## Calculation of electron affinity, band gap, mean nearest-neighbour distance and ionisation energy for films with (110) faces

Calculations were carried out with VASP at the PBE level for 17 films with (110) faces. The electron affinity, band gap, mean nearest-neighbour distance and ionisation energy obtained are listed below.

| crystal | crystal structure | film | electron affinity (eV) | band gap (eV) | mean nearest-neighbour distance (Å) | ionisation energy (eV) |
|---|---|---|---|---|---|---|
| HfSnS4(110) | Imma | 5.2 Å | 4.864 | 1.2 | 2.4113 | 6.02 |
| TiSnS4(110) | Imma | 5.1 Å | 5.174 | 0.9 | 2.3656 | 6.05 |
| GaInN2(110) | I-42d | 5.1 Å | 4.551 | 0.6 | 1.9525 | 5.17 |
| In2Ge2O7(110) | C2/m | 5.3 Å | 5.840 | 1.6 | 1.8439 | 7.40 |
| CsKTe3(110) | Cmc2_1 | 6.9 Å | 3.183 | 1.1 | 3.1490 | 4.28 |
| MgO(110) | – | 14 Å, Mg at the surface | 2.580 | 2.1 | 2.0748 | 4.67 |
| Y2Si2SO6(110) | – | 11 Å, S at the surface | 2.409 | 4.2 | 1.7751 | 6.62 |
| ZrSnSe4(110) | Imma | 5.4 Å | 4.916 | 0.7 | 2.5606 | 5.64 |
| LiCl(110) | rock salt | 3.6 Å | 1.829 | 5.3 | 2.2937 | 7.12 |
| GaCuS2(110) | I-42d | 3.8 Å | 3.615 | 2.1 | 2.2333 | 5.75 |
| NaAgSe(110) | – | 10 Å, Ag at the surface | 4.962 | 0.5 | 2.7798 | 5.51 |
| InCuSe2(110) | I-42d | 4.1 Å | 4.088 | 1.2 | 2.4584 | 5.27 |
| B3P2N(110) | – | 10 Å, N at the surface | 4.185 | 0.7 | 1.7739 | 4.92 |
| Na2S(110) | antifluorite | 13.9 Å | 2.347 | 2.2 | 2.7942 | 4.57 |
| PbSe(110) | rock salt | 8.7 Å | 3.566 | 1.1 | 2.8826 | 4.71 |
| Cd2TeSe(110) | – | 9 Å, Se at the surface | 4.375 | 1.1 | 2.7032 | 5.49 |
| Na2BrF(110) | P4/mmm | 5.6 Å | 2.184 | 4.7 | 2.4893 | 6.87 |

A larger band gap is, in most cases, accompanied by a smaller electron affinity. Not every pair fits. For In2Ge2O7(110) the band gap is 1.6 eV and the electron affinity is 5.840 eV. For B3P2N(110) they are 0.7 eV and 4.185 eV. The electron affinity of In2Ge2O7(110) is larger, although its band gap is larger. Of all entries, LiCl(110) has the largest band gap and NaAgSe(110) the smallest, with 5.3 eV and 0.5 eV respectively.